Point defects in crystals that contain cobalt compared by maximum atomic spin moment and density of states near the Fermi level

Below are 8 point defects in crystals that contain cobalt. The maximum atomic spin moment and density of states near the Fermi level shown for them are r2SCAN+rVV10 results from VASP.

| crystal | crystal structure | defect | max. spin moment of an atom (μB) | DOS within 0.4 eV of the Fermi level (states/eV per atom) |
|---|---|---|---|---|
| TiTa2Co9 | P3m1 | 11.1% Ru | 1.89 | 1.16 |
| CoNiRu | P3m1 | 25% Au | 2.04 | 1.06 |
| FeCoNiPt | P2/m | 25% Zn | 3.12 | 0.74 |
| FeCo5 | P-6m2 | 20% Ni | 2.77 | 0.71 |
| Fe3Co2Ni7 | Pmm2 | 14.3% Pt | 3.18 | 0.58 |
| Al2Co | CdI2 type | 25% Ga | 1.10 | 0.48 |
| CoB | Pnma | 25% Fe | 1.70 | 0.40 |
| Co3S4 | Fd-3m | Ga-doped, cell of 28 atoms | 2.13 | 0.29 |

Fe3Co2Ni7 with 14.3% Pt has the largest maximum atomic spin moment here, 3.18 μB. Al2Co with 25% Ga has the smallest, 1.10 μB. Does the density of states near the Fermi level follow the maximum atomic spin moment? In this table, not in any clear way.